### Crystals of space group R-3m compared by minimum direct gaps

Here we compare minimum direct gaps for 15 crystals of space group R-3m. The values come from calculations with LAK, run in VASP. All structures come from an earlier relaxation with PBEsol. The calculations do not give the mean atomic mass. It follows directly from the formula.

| crystal | mean atomic mass (u) | minimum direct gap (eV) |
|---|---|---|
| Sc4AlN5 | 27.68 | 1.921 |
| Pb2TeSe | 155.24 | 1.051 |
| LiAgF2 | 38.20 | 2.771 |
| Ca2PI | 59.51 | 2.410 |
| ScIn3Cd2O8 | 53.02 | 2.304 |
| Sc2AlGa2N5 | 32.64 | 2.514 |
| Mg5TeS4 | 37.74 | 2.026 |
| InTlS2 | 95.83 | 2.106 |
| Mg2ZnCdS4 | 44.33 | 2.428 |
| YSc4N5 | 33.88 | 1.338 |
| Sc3GaN4 | 32.58 | 2.178 |
| Sc3AlN4 | 27.23 | 2.130 |
| BaP2C | 52.82 | 0.982 |
| Sc3InN4 | 38.21 | 2.273 |
| Ca2SbI | 82.20 | 1.901 |

In this table, mean atomic mass and minimum direct gap show no clear relation. Minimum direct gap spans from 0.982 eV for BaP2C to 2.771 eV for LiAgF2. So LiAgF2 has the largest minimum direct gap and BaP2C the smallest minimum direct gap.